# Calculated formation energy, volume per atom and lattice parameter c of crystals of space group P-6 that contain germanium

Calculated values of formation energy, volume per atom and lattice parameter c follow for 9 crystals of space group P-6 that contain germanium. Method: LDA. Program: VASP. A calculated crystal is not necessarily one that can be made, and some of those here exist only on paper.

| crystal | formation energy (eV/atom) | volume per atom (Å³) | c (Å) |
|---|---|---|---|
| Si3Ge3N8 | -0.919 | 11.18 | 2.978 |
| Ti3Co3Si2Ge | -0.839 | 12.49 | 3.640 |
| Ta3Co3Si2Ge | -0.609 | 13.02 | 3.609 |
| Nb3Co3Si2Ge | -0.650 | 13.08 | 3.607 |
| Mn3Pd3Si2Ge | -0.302 | 13.43 | 3.415 |
| Hf3Co3Si2Ge | -0.847 | 13.90 | 3.758 |
| Pd3W3Si2Ge | -0.157 | 14.20 | 3.864 |
| Zr3Co3Si2Ge | -0.852 | 14.27 | 3.789 |
| Pd3W3SiGe2 | -0.072 | 14.50 | 3.928 |

On the whole, the lattice parameter c is larger where the volume per atom is larger. One exception: Mn3Pd3Si2Ge has a larger volume per atom than Ti3Co3Si2Ge, 13.43 Å³ against 12.49 Å³, but a smaller lattice parameter c, 3.415 Å against 3.640 Å. Along Ti3Co3Si2Ge 12.49 Å³, Zr3Co3Si2Ge 14.27 Å³, Hf3Co3Si2Ge 13.90 Å³ only one element changes, moving down its group. The volume per atom does not follow a single direction.